The distance to the site's neighbours, gap between filled and empty levels and maximum atomic spin moment given here for 8 nitrogen-doped crystals that contain oxygen were obtained by calculation, with r2SCAN as the method and the unnamed code as the code.

| crystal | crystal structure | defect | mean distance to neighbours (Å) | gap between filled and empty levels (eV) | max. spin moment of an atom (μB) |
|---|---|---|---|---|---|
| Na3InP2O8 | C2/m | N-doped, cell of 42 atoms | 1.642 | 1.576 | 0.557 |
| Al2Ga2GeO8 | C2/m | N-doped, cell of 26 atoms | 1.924 | 2.070 | 0.643 |
| SrTiO3 | P4/mmm | N-doped, +1.5% biaxial strain in the (001) plane, cell of 30 atoms | 1.970 | 0.898 | 0.574 |
| HfTi3O8 | Cm | N-doped, cell of 36 atoms | 2.036 | 1.131 | 0.564 |
| SrSnO3 | Imma | N-doped, cell of 40 atoms | 2.094 | 1.240 | 0.669 |
| YInO3 | R32 | N-doped, cell of 30 atoms | 2.282 | 1.200 | 0.699 |
| La2Lu2Y2O9 | P3m1 | N-doped, cell of 45 atoms | 2.294 | 0.000 | 0.556 |
| Tl2O | – | N-doped, sheet, cell of 36 atoms | 2.547 | 0.714 | 0.639 |

Among all entries, N-doped Tl2O shows the largest distance to the site's neighbours and N-doped Na3InP2O8 the smallest distance to the site's neighbours, with values of 2.547 Å and 1.642 Å respectively. For most pairs of crystals in the table, the one whose distance to the site's neighbours is larger has the smaller gap between filled and empty levels. Not every pair fits the tendency. The distance to the site's neighbours of N-doped SrSnO3 (2.094 Å) is larger than that of N-doped SrTiO3 (1.970 Å), but the gap between filled and empty levels of N-doped SrSnO3, 1.240 eV, is larger than the 0.898 eV found for N-doped SrTiO3.